Films that contain gallium compared by electron affinity, band gap and ionisation energy

The table collects RPBE results from SIESTA 5.4.2 for the electron affinity, band gap and ionisation energy of 8 films that contain gallium. The calculations start from structures relaxed with PBE.

```
crystal          crystal structure    film  electron affinity (eV)  band gap (eV)  ionisation energy (eV)
LaGaO3(11-20)                 R-3c  11.2 Å                    3.17            2.7                    5.84
AlGaS3(100)                   C2/m  15.1 Å                    4.43            1.6                    6.08
GaAlP2(11-20)                  R3m   7.8 Å                    4.01            1.4                    5.43
Ga2AsP(11-20)                  R3m   8.0 Å                    3.68            1.3                    4.97
GaAs(10-10)               wurtzite  10.6 Å                    3.66            1.1                    4.74
Ga2InAs3(100)                I-4m2  10.4 Å                    3.77            0.9                    4.65
AlGa4P5(100)                 I-4m2   5.8 Å                    4.71            0.5                    5.26
ScAl3Ga2N6(010)               C2/m  13.4 Å                    4.20            0.5                    4.70
```

The band gap mostly increases along with the ionisation energy: a higher ionisation energy usually comes with a larger band gap. The tendency does not hold for AlGa4P5(100) and GaAs(10-10). With an ionisation energy of 5.26 eV, AlGa4P5(100) exceeds GaAs(10-10) (4.74 eV) in this respect, but its band gap of 0.5 eV is smaller than that of GaAs(10-10), which is 1.1 eV.